We calculate density of states near the Fermi level and formation energy for 15 crystals that contain nitrogen with SOGGA, using VASP 6.6.1, and list them below.

```
crystal,structure,DOS within 0.2 eV of the Fermi level (states/eV per atom),formation energy (eV/atom)
ZrMo2CN2,Imm2,0.40,-0.706
TiMoCN,P4mm,0.52,-0.821
Hf3AlN2,Immm,0.29,-0.970
Nb4CN2,I-4m2,0.46,-1.015
ZrV2CN2,Imm2,0.57,-1.102
TiVCN,P4mm,0.53,-1.146
Hf3GaN2,Immm,0.28,-1.156
TiNbCN,P4mm,0.38,-1.205
ZrNb2CN2,Imm2,0.33,-1.259
Zr4CN2,I-4m2,0.60,-1.410
Hf4CN2,I-4m2,0.55,-1.435
HfTiCN,P4mm,0.25,-1.446
Ti4CN2,I-4m2,0.65,-1.447
Hf3BN2,Immm,0.24,-1.581
ZrHf2CN2,Imm2,0.26,-1.697
```

Sorted by formation energy, the crystals show no clear pattern in density of states near the Fermi level. Averaged over the 6 crystals that contain hafnium, the formation energy is −1.381 eV/atom. The others average −1.123 eV/atom.